Results for crystals of space group C2/m that contain oxygen: volume per atom, band gap and density

Below are calculated values of the volume per atom, band gap and density for 12 crystals of space group C2/m that contain oxygen. The method is LDA, and the program is the unnamed code. The column with the mean atomic mass is not a computed result. It is derived from the formula.

```
crystal     volume per atom (Å³)  band gap (eV)  density (g/cm³)  mean atomic mass (u)
Li2TaNbO6                   11.4            3.7              5.6                    38
ZrSiGe2O8                    9.5            2.4              5.7                    33
Li2TaSbO6                   11.4            3.4              6.0                    41
Ga2O3                       10.2            2.5              6.1                    37
CaZn3O4                     10.2            1.7              6.1                    38
LaYO3                       14.1            3.7              6.5                    55
Zn3CuO4                      9.4            0.0              7.1                    40
Sr2HfSnO6                   13.0            4.4              7.3                    57
Zn3CdO4                     10.1            0.5              7.6                    47
CrPdO2                      10.3            0.0              7.6                    48
Ba2PbBiO6                   15.5            0.0              8.4                    79
Co3Pd2PtO6                   9.8            0.0              9.6                    57
```

As a tendency, the mean atomic mass is higher in crystals whose density is higher. This does not hold for every pair. Zn3CdO4 does not fit the pattern when set beside LaYO3. Its density is higher (7.6 g/cm³ against 6.5 g/cm³). Its mean atomic mass is lower (47 u against 55 u). Density is mean atomic mass divided by volume per atom. The atoms of LaYO3 are heavier than those of Zn3CdO4. But the volume per atom is 14.1 Å³ against 10.1 Å³. This is why LaYO3 is less dense.